Below are 7 crystals that contain oxygen with their Poisson's ratio and maximum atomic spin moment. All values were calculated with PBEsol using the unnamed code.

| crystal | structure | Poisson's ratio | max. spin moment of an atom (μB) |
|---|---|---|---|
| TiNi4PbO8 | F-43m | 0.3961 | 1.45 |
| CrIn2TeO8 | Cmmm | 0.3153 | 1.71 |
| GdYSc2O6 | Pmn2_1 | 0.2906 | 6.85 |
| Ba2Fe2Se2OF2 | I4/mmm | 0.2839 | 3.29 |
| VWO4 | Pmn2_1 | 0.2740 | 1.15 |
| VAlO3 | cubic perovskite | 0.2705 | 2.12 |
| Mg2VO3 | Immm | 0.2193 | 2.06 |

No clear link between the maximum atomic spin moment and the Poisson's ratio appears in these data. The highest Poisson's ratio belongs to TiNi4PbO8 and the lowest Poisson's ratio to Mg2VO3.